Computed densities of states near the Fermi level of selected crystals of space group Pm that contain germanium

Listed here are 8 crystals of space group Pm that contain germanium with their densities of states near the Fermi level. The values were calculated with LDA, using GPAW 26.7.0. All structures used here had first been relaxed with PBEsol. Mean atomic masses are derived from the formulae, not from the calculations. These calculations say nothing about whether each crystal can be prepared, and some of them exist only on paper.

| crystal | DOS within 0.2 eV of the Fermi level (states/eV per atom) | mean atomic mass (u) |
|---|---|---|
| Ni3PdGe4 | 0.297 | 71.63 |
| Ni4SiGe3 | 0.297 | 60.09 |
| Pd4SiGe3 | 0.291 | 83.96 |
| NiPt3Si3Ge | 0.280 | 100.10 |
| Ni4Si3Ge | 0.274 | 48.96 |
| PdPt3SiGe3 | 0.272 | 117.20 |
| Pt3IrSi2Ge2 | 0.253 | 122.36 |
| Pt4SiGe3 | 0.242 | 128.29 |

The density of states near the Fermi level decreases steadily along the series Ni4SiGe3 0.297 states/eV per atom, Pd4SiGe3 0.291 states/eV per atom, Pt4SiGe3 0.242 states/eV per atom, in which one element is replaced by the next below it in its group. Crystals with a higher mean atomic mass tend to have a lower density of states near the Fermi level, although the relation is not strict. One exception is Ni3PdGe4: its mean atomic mass of 71.63 u is higher than the 48.96 u of Ni4Si3Ge, but its density of states near the Fermi level, 0.297 states/eV per atom, is higher than that of Ni4Si3Ge, 0.274 states/eV per atom. Splitting the table gives a mean density of states near the Fermi level of 0.262 states/eV per atom for the 4 crystals that contain platinum and of 0.290 states/eV per atom for all others.